Calculated values of density and mean nearest-neighbour distance for crystals of three elements

Using GPAW, PBEsol calculations were carried out for 9 crystals of three elements. The table holds their calculated density and mean nearest-neighbour distance.

```
crystal	structure	density (g/cm³)	mean nearest-neighbour distance (Å)
V4GaS8	F-43m	4.0	2.2888
Al2PN	P4/mmm	3.3	2.3060
Ga2HgTe4	I-4	6.4	2.6619
ZnAl2S4	I-4	2.9	2.2751
TaVN2	P-6m2	11.2	2.1185
Ta2NbSi6	C222	8.0	2.5686
YCr6Ge6	P6/mmm	7.7	2.5469
Mn3WO6	R-3	6.3	1.9677
AlGaO3	R3c	5.2	1.8959
```

Across the table, the mean nearest-neighbour distance ranged from 1.8959 Å for AlGaO3 to 2.6619 Å for Ga2HgTe4. In this set, the density did not follow the mean nearest-neighbour distance in any clear way.